## Table of effective electron mass and minimum direct gap for crystals of three elements

The table below lists the effective electron mass and minimum direct gap of 8 crystals of three elements, which I calculated with mBJ in VASP. The crystal structures had been relaxed with PBE before these calculations. I derived the mean atomic mass from the chemical formula, not from the calculations.

| crystal | structure | mean atomic mass (u) | electron mass (mₑ) | minimum direct gap (eV) |
|---|---|---|---|---|
| Sc3InO6 | R3 | 34.6 | 2.485 | 5.660 |
| Zr3HfO8 | Amm2 | 48.3 | 1.121 | 5.161 |
| NaAgCl2 | P4/mmm | 50.4 | 0.442 | 4.851 |
| NaReO4 | I4_1/a | 45.5 | 6.088 | 4.822 |
| LiBiO3 | R-3 | 52.8 | 0.574 | 2.365 |
| Zn3HgS4 | P3m1 | 65.6 | 0.275 | 1.991 |
| Cd5Te3Se2 | I-4m2 | 110.3 | 0.149 | 1.556 |
| ZnHgSe2 | P3m1 | 106.0 | 0.108 | 0.919 |

Crystals with a larger minimum direct gap tend to have a lower mean atomic mass, although the trend is not without exceptions. This does not hold for Zr3HfO8 and NaReO4. Although the minimum direct gap of Zr3HfO8 is larger (5.161 eV compared with 4.822 eV), its mean atomic mass of 48.3 u is higher than the 45.5 u of NaReO4.